# Calculated band gaps for crystals of four elements

For 13 crystals of four elements, the band gaps given here were computed at the PBEsol+D3 level using SIESTA. All calculations start from structures relaxed with PBEsol. The mean atomic mass column follows from the formula of each crystal and is included for reference.

\begin{tabular}{lrrr}
\hline
crystal & structure & mean atomic mass (u) & band gap (eV) \\
\hline
AlGaIn4Sb6 & Cm & 107.2 & 0.0 \\
Mg2HgTe2Se & Imm2 & 97.2 & 1.2 \\
Cs2Sn2Br3Cl3 & P-4m2 & 84.9 & 0.4 \\
AlGaInAs3 & Cm & 72.7 & 0.7 \\
Al3Ga2SbAs4 & R3m & 64.2 & 0.3 \\
AlGaIn2P4 & Cm & 56.3 & 1.3 \\
KLaSn2O6 & P4/mmm & 51.1 & 1.3 \\
LiGa2AgS4 & I-42m & 47.8 & 1.6 \\
AlInCdO4 & R3m & 45.5 & 1.0 \\
Al2GaIn2N5 & R3m & 42.3 & 0.8 \\
AlGa2InO6 & P-3m1 & 37.7 & 2.1 \\
Na2ZnSnO4 & C2/m & 36.8 & 1.7 \\
LiH2BrO & Cmcm & 21.0 & 4.6 \\
\hline
\end{tabular}

Among the crystals listed, LiH2BrO has the largest band gap, at 4.6 eV, while AlGaIn4Sb6 has the smallest, at 0.0 eV. There is a general tendency for the band gap to decrease as the mean atomic mass increases, with some departures from it. One departure concerns AlGaIn2P4 and Al2GaIn2N5. The mean atomic mass is 56.3 u for AlGaIn2P4 and 42.3 u for Al2GaIn2N5, while the band gap is 1.3 eV and 0.8 eV respectively, so the band gap of AlGaIn2P4 is larger despite the higher mean atomic mass.

It is known that PBEsol+D3 usually gives band gaps smaller than those measured.